### Calculated transverse speed of sound and electron–phonon coupling constant for crystals that contain aluminium

For 10 crystals that contain aluminium, the transverse speed of sound and electron–phonon coupling constant given here were computed at the PBEsol level using the unnamed plane-wave code.

```
crystal	structure	transverse speed of sound (km/s)	electron–phonon coupling λ
Al4CuRh5	P4/mmm	3.505	0.1
SrAl2	cubic Laves	3.418	0.4
TaAlCu	Imma	3.295	0.3
Y6Al2O	Fm-3m	2.979	0.3
TaAl2W5	P-4m2	3.043	0.3
NbAlWC	P-6m2	3.688	0.4
TiAl2W5	P-4m2	3.061	0.5
Zr3Al3Ag2Pd	P-62m	2.981	0.3
V5Al	Cmmm	3.319	0.8
Al4CoNi2Cu	Pmmm	3.502	0.3
```

The transverse speeds of sound range from 2.979 km/s for Y6Al2O to 3.688 km/s for NbAlWC. No clear relation between the electron–phonon coupling constant and the transverse speed of sound is apparent in this table. For the 3 entries that contain copper, the transverse speed of sound averages 3.434 km/s. The corresponding mean for the other entries is 3.213 km/s.